Consider 10 crystals of space group Imm2. For each of them, bulk modulus and density were calculated with MACE-MPA-0, using MACE, and the results are collected in the table.

```
crystal	bulk modulus (GPa)	density (g/cm³)
NbVO4	117.02	3.03
AlGa2As2N	75.80	4.93
NiIrRuSi6	167.70	6.49
YZrFe2Co2	117.39	7.53
Ta4Al7Co	157.94	8.62
GeSnPb4C4	72.44	8.70
TaNbAsP	201.33	9.55
Al2CoPt2	178.69	11.90
VNiPt	246.61	12.77
HfTaWC3	352.40	14.20
```

- As a rule, though not without exceptions, a higher density goes together with a higher bulk modulus in this table.
- GeSnPb4C4 runs against this trend. Its density is higher than that of NiIrRuSi6 (8.70 g/cm³ against 6.49 g/cm³), yet its bulk modulus is lower (72.44 GPa against 167.70 GPa).
- Averaged over the 3 crystals that contain tantalum, the bulk modulus comes to 237.22 GPa, compared with 139.38 GPa for the rest.